# Calculated band gap, lattice parameter b and density for crystals of space group C222 that contain phosphorus

For 10 crystals of space group C222 that contain phosphorus, the band gap, lattice parameter b and density were calculated with PBEsol using Quantum ESPRESSO, and the results are collected below. The mean atomic mass needs no calculation, since the formula alone fixes it.

```
crystal       band gap (eV)  b (Å)  mean atomic mass (u)  density (g/cm³)
Al2BP3                0.898  15.35                 26.28            2.546
Al6AsP5               1.324  16.50                 32.64            2.603
Al4GaInP6             1.484  16.53                 39.86            3.137
AlGa5P6               1.472  16.33                 46.79            3.856
Ga6AsP5               1.363  16.41                 54.01            4.380
Al4Cu2AsPSe4          0.770  16.72                 54.73            4.252
Sc4Cu2AsPSe4          0.481  17.09                 60.72            4.131
Ga4Cu2AsPSe4          0.000  16.73                 68.98            5.346
In6AsP5               0.386  17.72                 76.56            4.930
In4Cu2AsPSe4          0.000  17.35                 84.01            5.598
```

As a rule, the mean atomic mass and the lattice parameter b go up together here, though not in every case. It does not hold for AlGa5P6 and Al6AsP5. Here the crystal with the higher mean atomic mass, AlGa5P6 (46.79 u against 32.64 u), is also the one whose lattice parameter b is smaller (16.33 Å against 16.50 Å).